**Data on point defects in crystals that contain sulfur: substitution energy, density of states near the Fermi level and change in volume per atom**

The following data cover 7 point defects in crystals that contain sulfur. Their substitution energy, density of states near the Fermi level and change in volume per atom were calculated with PBE+D3(BJ), using VASP 6.6.1.

<table>
<tr><th>crystal</th><th>crystal structure</th><th>defect</th><th>substitution energy (eV)</th><th>DOS within 0.4 eV of the Fermi level (states/eV per atom)</th><th>change in volume (%)</th></tr>
<tr><td>Nb2Se3S</td><td>P3m1</td><td>P-doped, cell of 24 atoms</td><td>1.748</td><td>0.628</td><td>0.8</td></tr>
<tr><td>PdPtTe2S2</td><td>Pm</td><td>Cl-doped, cell of 24 atoms</td><td>0.095</td><td>0.350</td><td>−0.2</td></tr>
<tr><td>Hf3ReS8</td><td>P-6m2</td><td>Sb-doped, cell of 36 atoms</td><td>4.628</td><td>0.307</td><td>0.6</td></tr>
<tr><td>TaMoSe2S2</td><td>P-6m2</td><td>Cl-doped, cell of 24 atoms</td><td>−0.466</td><td>0.295</td><td>0.5</td></tr>
<tr><td>TaWS4</td><td>P-3m1</td><td>Sc-doped, cell of 36 atoms</td><td>−0.003</td><td>0.289</td><td>0.9</td></tr>
<tr><td>ReMoTeS3</td><td>P3m1</td><td>Sb-doped, cell of 24 atoms</td><td>−0.191</td><td>0.275</td><td>0.0</td></tr>
<tr><td>HfW3S8</td><td>P-6m2</td><td>Sc-doped, cell of 36 atoms</td><td>−0.559</td><td>0.219</td><td>1.7</td></tr>
</table>

At 4.628 eV, the substitution energy of Sb-doped Hf3ReS8 is the highest in the table. The substitution energy of Sc-doped HfW3S8, at −0.559 eV, is the lowest. On the whole, a higher substitution energy goes with a higher density of states near the Fermi level. Compare Sb-doped Hf3ReS8 with P-doped Nb2Se3S: the substitution energy is 4.628 eV for Sb-doped Hf3ReS8 and 1.748 eV for P-doped Nb2Se3S, so higher for Sb-doped Hf3ReS8, whereas the density of states near the Fermi level of Sb-doped Hf3ReS8, 0.307 states/eV per atom, is lower than that of P-doped Nb2Se3S, 0.628 states/eV per atom. Each defect is neutral. Its energy is given for exchange of atoms with the pure elements.